## Data set on crystals of space group C2/m, with net spin moment per atom, volume per atom and formation energy

The values below were calculated, not measured. They cover net spin moment per atom, volume per atom and formation energy for 9 crystals of space group C2/m and were obtained with PBE+U in VASP 6.6.1. The mean atomic mass came from the formula, not from the calculations.

```
crystal,net moment per atom (μB),mean atomic mass (u),volume per atom (Å³),formation energy (eV/atom)
LuMn6FeO12,1.4,37.62,10.5,-2.15
Rb4K2Fe2O5,0.0,47.06,22.5,-1.47
Ba2MnRuO6,0.2,52.67,13.9,-2.39
Li3VCr3O8,0.1,23.72,9.8,-2.40
Li3Cr2Fe2O8,1.0,24.30,9.9,-2.07
CsNa7Ni2O6,0.0,31.70,16.4,-1.37
Mn2NiCu3O6,0.8,37.93,11.6,-1.39
Sr2Mn2CuO5,0.0,42.87,13.7,-2.23
K3NiO3,0.0,32.00,18.1,-1.37
```

In volume per atom, the table spanned 9.8 Å³ (Li3VCr3O8) to 22.5 Å³ (Rb4K2Fe2O5). On the whole, a larger net spin moment per atom went with a smaller volume per atom in this table. The comparison of LuMn6FeO12 with Li3VCr3O8 ran the other way. With 1.4 μB against 0.1 μB, LuMn6FeO12 had the larger net spin moment per atom, yet its volume per atom of 10.5 Å³ was larger than the 9.8 Å³ of Li3VCr3O8. Calculations of this kind do not show whether all of these crystals can be made, and some of them exist only on paper.